Data for point defects in crystals that contain boron: calculated outward shift of the neighbours, defect formation energy and maximum shift of a host atom

We calculated the outward shift of the neighbours, defect formation energy and maximum shift of a host atom of 9 point defects in crystals that contain boron with PET-OMat-S+D3(BJ). The calculations were run in UPET 0.3.1, and the results are collected in the table below.

```
crystal	crystal structure	defect	mean outward shift of neighbours (Å)	defect formation energy (eV)	max. shift of a host atom (Å)
SrB6	Pm-3m	Sr vacancy, cell of 55 atoms	0.0	2.2	0.0
BAs	zinc blende	B-on-As antisite, cell of 54 atoms	-0.2	2.0	0.2
AlB2P3	P3m1	P-on-B antisite (site 2 of 2), cell of 24 atoms	0.2	2.0	0.2
AlBN2	P3m1	N vacancy (next to 1 B), cell of 35 atoms	0.3	3.6	0.3
BSbO4	I-4	Sb vacancy, cell of 23 atoms	0.4	10.5	0.7
Ga5BAs6	Pmm2	As vacancy (site 1 of 4), cell of 23 atoms	0.4	3.2	0.6
Al3GaB2N6	Cm	Ga-on-B antisite (site 1 of 2), cell of 36 atoms	0.3	0.8	0.3
AlBPN	P-6m2	B-on-Al antisite, cell of 48 atoms	-0.3	1.2	0.3
Al2GaB3N6	Cm	B vacancy (site 3 of 3), cell of 35 atoms	0.4	5.8	0.6
```

The outward shift of the neighbours and the defect formation energy tend to go together here. Where the outward shift of the neighbours is larger, the defect formation energy is mostly higher as well. The Ga-on-B antisite in Al3GaB2N6 and the Sr vacancy in SrB6 show an exception. The outward shift of the neighbours is larger for the Ga-on-B antisite in Al3GaB2N6 (0.3 Å, against 0.0 Å for the Sr vacancy in SrB6), yet the defect formation energy of the Ga-on-B antisite in Al3GaB2N6 is lower: 0.8 eV against 2.2 eV. Of the crystals listed, the Sb vacancy in BSbO4 has the highest defect formation energy, at 10.5 eV, and the Ga-on-B antisite in Al3GaB2N6 has the lowest defect formation energy, at 0.8 eV. The defects are neutral, and their energies are for atoms exchanged with the pure elements.